Below we give the volume per atom and maximum atomic spin moment for 21 crystals that contain ruthenium, as calculated with PBE+U in VASP 6.6.1.

| crystal | volume per atom (Å³) | max. spin moment of an atom (μB) |
|---|---|---|
| Gd2AlRu (P6_3cm) | 22.80 | 7.00 |
| Gd3RhRu (P6_3/m) | 24.74 | 6.98 |
| Gd2InRu (P6_3cm) | 24.18 | 6.98 |
| GdFe2Ru2Ge2 (Pnnm) | 15.59 | 6.95 |
| Gd2In3Ru2 (Pnma) | 22.41 | 6.95 |
| Gd2Ru3Si5 (Ibam) | 16.64 | 6.90 |
| Gd4ScRu24 (I-43m) | 15.84 | 6.90 |
| GdRuC4 (Pbam) | 10.91 | 6.88 |
| GdLuRu2C4 (Pmma) | 13.64 | 6.88 |
| Gd3RuO7 (Cmcm) | 13.45 | 6.84 |
| EuGa10Ru2 (Cmcm) | 17.30 | 6.71 |
| EuRu2Ge (P6_3/mmc) | 18.37 | 6.69 |
| Eu2Ru5Si9 (I4/mmm) | 15.31 | 6.65 |
| EuRu4P2 (P4_2/mnm) | 15.49 | 6.61 |
| MnRuO4 (C2/m) | 14.36 | 4.50 |
| Sr3MnRu2O9 (P6_3mc) | 13.00 | 4.26 |
| Sr2FeRuO6 (I4/mmm) | 12.43 | 4.26 |
| Sr4FeRuO8 (Cmmm) | 14.13 | 4.25 |
| Sr3FeRu2O9 (Cmcm) | 12.72 | 4.22 |
| Ca3CrRuO6 (C2/c) | 12.49 | 3.52 |
| Co2Ru2O7 (Fd-3m) | 10.97 | 2.68 |

The table spans maximum atomic spin moment values between 2.68 μB, for Co2Ru2O7, and 7.00 μB, for Gd2AlRu. The maximum atomic spin moment and the volume per atom follow a common trend: where the maximum atomic spin moment is larger, the volume per atom is usually larger too. GdRuC4 and Sr4FeRuO8 illustrate a departure: the maximum atomic spin moment is 6.88 μB for GdRuC4 and 4.25 μB for Sr4FeRuO8, but the volume per atom of GdRuC4 (10.91 Å³) is smaller than that of Sr4FeRuO8 (14.13 Å³). Another exception involves EuRu2Ge and GdFe2Ru2Ge2. Here GdFe2Ru2Ge2 shows the larger maximum atomic spin moment, 6.95 μB against 6.69 μB, and nevertheless a smaller volume per atom, 15.59 Å³ against 18.37 Å³ for EuRu2Ge.

These results say nothing about whether all the crystals can be made, and several of them are so far only hypothetical.